## Crystals with the fluorite structure and their density and mean nearest-neighbour distance

Below you'll find the density and mean nearest-neighbour distance of 10 crystals with the fluorite structure. Everything was calculated in UPET 0.3.1 at the PET-OMat-S level. The mean atomic mass is fixed by the formula alone and isn't an output of the calculations.

```
crystal  density (g/cm³)  mean nearest-neighbour distance (Å)  mean atomic mass (u)
NiPt2               15.7                               2.4902                   150
NiCu2                7.6                               2.3654                    62
RuSi2                5.7                               2.4587                    52
ZrH2                 5.6                               2.0815                    31
VH2                  4.7                               1.8244                    18
SrF2                 4.1                               2.5399                    42
SrBr2                4.0                               3.2302                    82
TiS2                 3.5                               2.5842                    37
MgF2                 3.3                               2.1646                    21
CaF2                 3.1                               2.3889                    26
```

Of all the crystals listed, SrBr2 comes out with the largest mean nearest-neighbour distance, 3.2302 Å, while VH2 has the smallest, 1.8244 Å. In most cases, a crystal with a higher mean atomic mass also has a larger mean nearest-neighbour distance. NiCu2 and TiS2 don't follow the trend. The mean atomic mass of NiCu2 is 62 u, that of TiS2 37 u, yet NiCu2 has the smaller mean nearest-neighbour distance: 2.3654 Å against 2.5842 Å. Here's a clean series where only one element changes down the group: MgF2 2.1646 Å, CaF2 2.3889 Å, SrF2 2.5399 Å. Mean nearest-neighbour distance climbs at each step.